The following table collects calculated band gap, volume per atom and density for 12 crystals of space group Cc. We obtain them with PBE in VASP 6.6.1.

```
crystal	band gap (eV)	volume per atom (Å³)	density (g/cm³)
ReMoO5	0.000	11.870	7.238
InAgTeS	0.155	29.731	5.339
GaSbTe3	0.649	36.018	5.295
ZrTi3Si4	0.000	15.679	4.596
MgZn2O3	1.463	12.309	4.566
BaSbCl	0.153	38.238	4.264
AlCuSeS	1.246	20.436	4.095
Al2Se3	2.016	25.886	3.732
KFeSeS	0.000	26.233	3.260
GeSnO4	2.533	22.684	3.115
Na2In2GeS6	2.255	26.669	3.060
TiSiO4	3.838	21.252	1.823
```

In most cases, a crystal with a larger band gap shows a lower density. Compare GaSbTe3 with KFeSeS: the band gap is 0.649 eV for GaSbTe3 and 0.000 eV for KFeSeS, while the density is 5.295 g/cm³ and 3.260 g/cm³. So the crystal with the larger band gap here has the higher density. The density ranges from 1.823 g/cm³ for TiSiO4 to 7.238 g/cm³ for ReMoO5.

As a rule, PBE underestimates band gaps relative to measurement.